Listed below are the calculated lattice parameter a, density and c-axis product of resistivity and mean free path of 7 crystals of space group P4/nmm that contain copper. All values come from r2SCAN calculations carried out in the unnamed plane-wave code.

```
crystal  a (Å)  density (g/cm³)  c-axis product of resistivity and mean free path (×10⁻¹⁶ Ω m²)
Cu2Sn    3.894              8.7                                                           9.587
InCu2    3.802              8.6                                                           7.916
Cu2Ag    3.623              9.3                                                           7.925
TiNbCu   3.211              7.3                                                          15.883
TiTaCu   3.203             10.5                                                          19.340
TiCuW    3.145             11.2                                                          18.968
TiCuMo   3.139              7.9                                                          16.002
```

On the whole, a larger c-axis product of resistivity and mean free path goes together with a smaller lattice parameter a in this table. An exception is found in TiTaCu and TiCuMo: although the c-axis product of resistivity and mean free path of TiTaCu is larger (19.340 ×10⁻¹⁶ Ω m² against 16.002 ×10⁻¹⁶ Ω m²), its lattice parameter a is larger than that of TiCuMo (3.203 Å against 3.139 Å).